For 9 crystals of space group P3m1 that contain sulfur, formation energy, lattice parameter a and density were calculated with LDA using SIESTA. The results are given below.

| crystal | formation energy (eV/atom) | a (Å) | density (g/cm³) |
|---|---|---|---|
| HgPbSeS | -0.2734 | 4.335 | 6.855 |
| Re2Mo2Se7S | -0.4215 | 3.219 | 8.417 |
| Zn5CdTe3S3 | -0.4259 | 4.063 | 5.269 |
| ZnPbSeS | -0.4420 | 4.037 | 5.816 |
| CdPbSeS | -0.4464 | 4.308 | 5.796 |
| Mg4As2S | -0.6041 | 4.354 | 2.496 |
| NbWSn2S8 | -0.6740 | 3.385 | 5.559 |
| Ta2Se3S | -0.9451 | 3.382 | 8.888 |
| ZrHfSO | -2.2656 | 3.159 | 9.407 |

Crystals with a higher density tend to have a smaller lattice parameter a. The tendency does not hold for HgPbSeS compared with NbWSn2S8. With density values of 6.855 g/cm³ and 5.559 g/cm³, their lattice parameters a are 4.335 Å and 3.385 Å, so the lattice parameter a of HgPbSeS is larger.